Here are 11 crystals that contain gold with their formation energies. The values come from PBEsol calculations run in GPAW. No calculation is behind the mean atomic mass. It is read off the formula.

| crystal | structure | formation energy (eV/atom) | mean atomic mass (u) |
|---|---|---|---|
| AgAu2 | P6_3/mmc | 0.03 | 167 |
| InAu | Pm | −0.16 | 156 |
| InAu | P4/mmm | −0.15 | 156 |
| GaAu2 | P6_3/mmc | −0.13 | 155 |
| Ag2AuIr | Pmm2 | 0.29 | 151 |
| AuSb2 | Pa-3 | −0.10 | 147 |
| In7Au4Sb | Amm2 | −0.23 | 143 |
| AuPdSn2 | P3m1 | −0.40 | 135 |
| RbAuI2Br | P-1 | −0.89 | 123 |
| CoNi2AuSn4 | P2/m | −0.24 | 106 |
| AuAsF4 | Pmn2_1 | −1.33 | 58 |

Of all the crystals here, AuAsF4 has the lowest formation energy, −1.33 eV/atom, and Ag2AuIr the highest, 0.29 eV/atom. There is a rough trend. A higher formation energy usually comes with a higher mean atomic mass. This does not hold for AuSb2 and InAu (Pm), though: the formation energy of AuSb2 is higher (−0.10 eV/atom compared with −0.16 eV/atom), yet its mean atomic mass is lower than that of InAu (Pm) (147 u compared with 156 u).